**Ionisation energy and mean nearest-neighbour distance of sheets that contain selenium**

The following values of the ionisation energy and mean nearest-neighbour distance refer to 8 sheets that contain selenium and were obtained from r2SCAN+D3(BJ) calculations performed with VASP.

| crystal | form | ionisation energy (eV) | mean nearest-neighbour distance (Å) |
|---|---|---|---|
| GeSnSe2S2 | single layer | 6.107 | 2.513 |
| SnSeS | 2 layers | 6.399 | 2.624 |
| Sn2SeS3 | single layer | 6.500 | 2.592 |
| MoSe2 | 3 layers | 5.227 | 2.535 |
| HgPSe3 | 2 layers | 6.023 | 2.265 |
| Ga2In4TeSe5 | 2 layers | 5.693 | 2.583 |
| BiSbTeSe2 | parallel, Se over Se | 5.683 | 2.896 |
| Ga2SeS | single layer | 6.193 | 2.393 |

The mean nearest-neighbour distance ranges from 2.265 Å for HgPSe3 to 2.896 Å for BiSbTeSe2. Comparing the mean nearest-neighbour distance with the ionisation energy across the table reveals no evident trend.